# A table of electron affinity, ionisation energy and in-plane Young's modulus for sheets that contain antimony

For 13 sheets that contain antimony we list here the electron affinity, ionisation energy and in-plane Young's modulus, which were obtained from calculations with PBEsol, carried out in GPAW.

| crystal | electron affinity (eV) | ionisation energy (eV) | in-plane Young's modulus (N/m) |
|---|---|---|---|
| NaSbBr4 | 4.716 | 6.688 | 14.38 |
| LiSbBr4 | 4.570 | 6.565 | 19.21 |
| AgSbBr4 | 4.584 | 5.884 | 11.36 |
| ScSbTeSe2 | 5.108 | 5.664 | 66.44 |
| BaSb2Te4 | 4.559 | 5.347 | 60.50 |
| BiSbTe2S | 4.429 | 5.183 | 51.81 |
| ScSnSbTe4 | 4.260 | 5.105 | 74.23 |
| PbSb2Te4 | 4.339 | 5.061 | 76.54 |
| SbAsTe2Se | 4.183 | 4.881 | 59.44 |
| AlBSb2 | 4.138 | 4.876 | 57.22 |
| GeSb2Te4 | 4.157 | 4.867 | 87.90 |
| SbAsTe2S | 4.341 | 4.792 | 66.98 |
| BSb | 4.246 | 4.567 | 90.26 |

Of the crystals listed, NaSbBr4 has the highest ionisation energy, 6.688 eV, and BSb the lowest, at 4.567 eV. Comparing the ionisation energy with the electron affinity, one finds that the two mostly rise together, a higher ionisation energy going with a larger electron affinity in most of the table. The tendency does not hold everywhere. Compared with SbAsTe2S, SbAsTe2Se has the higher ionisation energy (4.881 eV against 4.792 eV) but an electron affinity that is smaller, 4.183 eV against 4.341 eV. A mean ionisation energy of 6.379 eV is found for the 3 crystals that contain bromine, and of 5.034 eV for the rest.